The minimum direct gap, formation energy and mean nearest-neighbour distance of crystals that contain zirconium as calculated

Below are 9 crystals that contain zirconium with their minimum direct gap, formation energy and mean nearest-neighbour distance. All values are calculated, with rSCAN in VASP.

| crystal | structure | minimum direct gap (eV) | formation energy (eV/atom) | mean nearest-neighbour distance (Å) |
|---|---|---|---|---|
| Zr3Si5C8 | P-4 | 0.668 | -0.14 | 1.95 |
| ZrSiC2 | R3m | 1.291 | -0.10 | 1.97 |
| Zr3N4 | Fd-3m | 1.133 | -1.82 | 2.13 |
| ZrTiPb2O6 | P4/mmm | 1.974 | -2.64 | 2.14 |
| BaSrZr2O6 | R3m | 3.801 | -3.63 | 2.23 |
| Ba2ZrSnO6 | P4/mmm | 3.280 | -3.11 | 2.24 |
| ZrNF | half-Heusler | 4.240 | -2.67 | 2.24 |
| Ba2ZrSnO6 | Fm-3m | 4.819 | -3.11 | 2.25 |
| ZrHfPb2Se6 | Cm | 1.612 | -1.02 | 2.59 |

Crystals with a larger minimum direct gap mostly have a lower formation energy. The tendency does not hold for ZrNF and Ba2ZrSnO6 (P4/mmm). The minimum direct gap of ZrNF is larger (4.240 eV against 3.280 eV), but its formation energy (-2.67 eV/atom) is higher than that of Ba2ZrSnO6 (P4/mmm) (-3.11 eV/atom). The minimum direct gap ranges from 0.668 eV for Zr3Si5C8 to 4.819 eV for Ba2ZrSnO6 (Fm-3m). Averaged over the 3 crystals that contain barium, the minimum direct gap is 3.967 eV. For the rest it is 1.820 eV.